**Calculated Fermi velocity, lattice parameter c and volume per atom of crystals of the CdI2 type**

So far, 9 crystals of the CdI2 type have been calculated with WC in Quantum ESPRESSO, and their Fermi velocity, lattice parameter c and volume per atom are listed in the table.

\begin{tabular}{lrrr}
\hline
crystal & mean Fermi velocity (×10⁵ m/s) & c (Å) & volume per atom (Å³) \\
\hline
HfTe2 & 5.1 & 6.5997 & 28.8 \\
Ni2Pt & 2.9 & 6.1765 & 12.4 \\
Ni2Pd & 2.6 & 6.1700 & 12.1 \\
FeNi2 & 3.6 & 6.0682 & 10.7 \\
SnTe2 & 9.6 & 5.6680 & 30.1 \\
BaSi2 & 5.9 & 5.2236 & 24.7 \\
NiTe2 & 5.9 & 5.1479 & 22.1 \\
PtTe2 & 5.8 & 5.1095 & 24.4 \\
PdTe2 & 6.8 & 5.0735 & 24.1 \\
\hline
\end{tabular}

Where the volume per atom is larger, the Fermi velocity is usually higher too. For HfTe2 and PdTe2, things go the other way: HfTe2 leads in volume per atom with 28.8 Å³ against 24.1 Å³, but its Fermi velocity is lower, at 5.1 ×10⁵ m/s compared with 6.8 ×10⁵ m/s. For volume per atom, the range runs from 10.7 Å³ for FeNi2 up to 30.1 Å³ for SnTe2. For NiTe2 22.1 Å³, PdTe2 24.1 Å³, PtTe2 24.4 Å³, the volume per atom increases steadily as one element moves down its group. Averaged over the 4 crystals that contain nickel, the volume per atom is 14.3 Å³, compared with 26.4 Å³ for all others.